A comparison of Young's modulus, elastic constant C44 and elastic constant C11 across crystals of space group P3m1

The Young's modulus, elastic constant C44 and elastic constant C11 shown below were computed for 8 crystals of space group P3m1 using SevenNet-0 in SevenNet.

```
crystal    Young's modulus (GPa)  C44 (GPa)  C11 (GPa)
ZrSi3C4                   171.81         31      332.2
ScGaIn4N6                 128.51         45      191.2
Al2PN                      92.53         40      103.5
AlGaBAs3                   84.71         30      108.4
InBP2                      59.54         18       90.8
Zn3Te2Se                   44.68         15       68.3
CdCu3S4                    37.40         10       93.1
InAg2Au                    25.92         15       72.0
```

Crystals with a higher Young's modulus tend to have a higher elastic constant C44 as well. Among the departures from this tendency is ZrSi3C4. Its Young's modulus of 171.81 GPa exceeds the 128.51 GPa of ScGaIn4N6, whereas its elastic constant C44 (31 GPa) is lower than the 45 GPa found for ScGaIn4N6. At one end of the range stands ZrSi3C4, with a Young's modulus of 171.81 GPa, and at the other InAg2Au, with 25.92 GPa.